Computed values for crystals that contain oxygen: density and volume per atom

For 12 crystals that contain oxygen we have calculated the density and volume per atom with PBE, using the unnamed plane-wave code, and the results are collected in the following table. One column stands apart: the mean atomic mass is fixed by the formula and is not a result of the calculations.

```
crystal	structure	density (g/cm³)	volume per atom (Å³)	mean atomic mass (u)
SnO2	Imm2	7.36	11.34	50.24
Cu2O	I4_1/amd	6.46	12.26	47.70
Na4TiO3	I4/mcm	3.07	12.68	23.48
ZnCd3O4	I4/mmm	7.58	12.78	58.33
Nb2O5	C2/m	4.39	14.35	37.97
ScSi4O	P6/mmm	3.10	15.47	28.88
Cd3Hg2O5	C2/m	8.33	16.31	81.84
SnBi2O5	Cmcm	7.34	17.43	77.08
K2TaO3	P-6m2	4.38	19.40	51.19
Ge2Sb3O	I4/mmm	5.82	25.04	87.76
Ta2Bi2O	P6/mmm	8.57	30.84	159.17
Mg2Te3O	I4/mmm	3.92	31.63	74.57
```

Of all the crystals in the table, Mg2Te3O has the largest volume per atom, 31.63 Å³, and SnO2 the smallest, 11.34 Å³. A larger volume per atom mostly goes together with a higher mean atomic mass in this table, although some crystals depart from this. One departure from the rule is found in ScSi4O, whose volume per atom of 15.47 Å³ is larger than the 11.34 Å³ of SnO2, while its mean atomic mass of 28.88 u is lower than the 50.24 u of SnO2. Another departure concerns K2TaO3 and Cd3Hg2O5. Although K2TaO3 has the larger volume per atom of the two, 19.40 Å³ as opposed to 16.31 Å³, it shows the lower mean atomic mass: 51.19 u against 81.84 u for Cd3Hg2O5.